For 8 crystals of space group Amm2, the band gap and formation energy were calculated with PBEsol in ABINIT 10.8.3, and the results are collected below. The column with the mean atomic mass comes from the formula of each crystal, not from the calculations.

| crystal | mean atomic mass (u) | band gap (eV) | formation energy (eV/atom) |
|---|---|---|---|
| Si3SnC4 | 31.38 | 0.770 | 0.0952 |
| ZrTiSi4 | 41.91 | 0.000 | -0.7032 |
| Si15Ge | 30.87 | 0.439 | 0.0064 |
| Si3GeC4 | 25.62 | 1.270 | -0.1099 |
| Ti3Ga4Mo3 | 71.03 | 0.000 | -0.3281 |
| ZrTaSi4 | 64.09 | 0.000 | -0.5493 |
| ZrTiNiSi3 | 47.01 | 0.000 | -0.6054 |
| Si3PbC4 | 42.44 | 0.549 | 0.3340 |

The series Si3GeC4 1.270 eV, Si3SnC4 0.770 eV, Si3PbC4 0.549 eV changes only one element, each time for the next one down the group, and the band gap drops with every step. The mean atomic mass and the band gap largely run against each other: a higher mean atomic mass usually comes with a smaller band gap. Si3SnC4 and Si15Ge provide a counterexample. The mean atomic mass of Si3SnC4 is higher (31.38 u against 30.87 u), but the band gap of Si3SnC4 is larger (0.770 eV against 0.439 eV).